Crystals that contain germanium: minimum direct gaps

We calculated the minimum direct gaps of 18 crystals that contain germanium. The method was PBEsol, and the program was VASP 6.6.1. The atomic positions and cell shapes were taken from a prior PBE relaxation. The mean atomic mass is derived from the formula of each crystal. It is not an output of the calculations.

```
crystal              mean atomic mass (u)  minimum direct gap (eV)
GeC2O6 (C2)                            21                     4.44
Zr2SiGeO8 (I-4)                        34                     4.05
Si2GeSnO8 (C2)                         31                     3.26
GeO2 (P3_121)                          35                     3.06
Si5GeC6 (P3m1)                         24                     3.00
HfGe3F10 (Pmmm)                        42                     3.00
Mg2WGeO6 (R3)                          40                     2.02
Ge2SiN4 (R3m)                          33                     1.80
Ge3N4 (I-43d)                          39                     1.47
ZnGeN2 (P2_1/c)                        42                     1.39
NaGe3P3 (Pmc2_1)                       48                     1.35
Mg3CdGe4O8 (Pm)                        38                     1.32
ZrGeO4 (Cmmm)                          38                     1.26
GeSnO4 (I4_1/a)                        43                     0.89
Ge2SnN4 (P2_1/m)                       46                     0.87
Sc2Ge3Te3Se3 (C2/m)                    84                     0.56
SiGe (wurtzite)                        50                     0.29
Si2Ge (Cm)                             43                     0.26
```

The minimum direct gap of GeC2O6 is the largest in this set, at 4.44 eV. At the other end, Si2Ge has a minimum direct gap of 0.26 eV. The minimum direct gap generally decreases with increasing mean atomic mass. This holds for most, though not necessarily all, of the crystals. The trend does not hold for HfGe3F10 and Mg3CdGe4O8. HfGe3F10 has a higher mean atomic mass than Mg3CdGe4O8 (42 u and 38 u). Its minimum direct gap of 3.00 eV is still larger than the 1.32 eV of Mg3CdGe4O8. Another exception is found for Zr2SiGeO8 and Si5GeC6. The mean atomic mass of Zr2SiGeO8 is higher, at 34 u compared with 24 u for Si5GeC6. Yet the minimum direct gap of Zr2SiGeO8 is larger, at 4.05 eV compared with 3.00 eV. Of the crystals listed, 8 contain oxygen. These have a mean minimum direct gap of 2.54 eV, compared with 1.40 eV for the remainder.